You'll find 14 crystals that contain bismuth listed below together with their elastic constant C13 and minimum optical phonon frequency, each calculated with PET-MAD-S 1.6 using UPET.

```
crystal     structure  C13 (GPa)  min. optical phonon at Γ (cm⁻¹)
K2TaBiO6       P4/mmm         36                             −155
KBiF6        P4_2/mcm         17                              −40
CdBi2          I4_122         23                               23
Sr2BiH         P4/mmm         12                               50
AlGa4BiN6        P3m1         79                               38
Pt4Bi7Sb           R3         69                               43
CaZrPd4Bi2       R-3m         33                              −30
Ba2VBiN4         P4mm         62                               39
TlBiTeSe          R3m         22                               40
Ca4InBi          P4mm         21                               60
Al2Ga3BiN6       P3m1         79                               45
BaHfBiAs          R3m         38                               80
SnPbBi2         P-6m2         10                              −68
SrHfBiSb          R3m         37                               90
```

If you take the 3 crystals that contain nitrogen, their mean elastic constant C13 comes to 73 GPa, against 29 GPa for the remainder. The minimum optical phonon frequency and the elastic constant C13 seem to vary quite independently of each other in these crystals.

Imaginary phonon frequencies are given as negative numbers in the table. A negative value therefore means the structure isn't stable in this form.